# Computed mean nearest-neighbour distance and density of crystals of space group P-3m1

The table holds calculated mean nearest-neighbour distance and density. It covers 20 crystals of space group P-3m1. The method is LDA, and the program is GPAW.

```
crystal	mean nearest-neighbour distance (Å)	density (g/cm³)
In2Ge2O5	2.209	6.5
CaCd2As2	2.723	6.1
Na2AgI3	3.046	5.1
Lu2Ge2O5	2.230	7.9
Nb3C2	2.144	8.1
MgPb2Se3	2.875	7.5
TaV5Si2C4	2.110	7.1
Si3H	1.922	2.1
BaPb2P2	2.839	7.0
Sc2AlN3	2.133	4.4
ZrHfSe4	2.645	7.0
Mg4ZnCdO6	2.106	5.3
SrMg2Sb2	2.922	4.4
WTeS	2.496	9.3
ZrSnS4	2.542	4.4
SrZn2As2	2.605	5.8
SrCd2As2	2.759	6.4
BaCd2As2	2.801	6.6
Ge2Sb2S5	2.639	4.8
Lu2Mg3Sc	3.082	5.6
```

The density ranges from 2.1 g/cm³ for Si3H to 9.3 g/cm³ for WTeS. No clear trend links mean nearest-neighbour distance and density in these data. WTeS and ZrSnS4 share almost the same mean nearest-neighbour distance: 2.496 Å against 2.542 Å. Their density differs clearly: 9.3 g/cm³ against 4.4 g/cm³. The series CaCd2As2 6.1 g/cm³, SrCd2As2 6.4 g/cm³, BaCd2As2 6.6 g/cm³ replaces one element by the next one down its group. Each step raises the density.

Expect small errors from LDA. Volumes come out slightly small, and densities slightly high.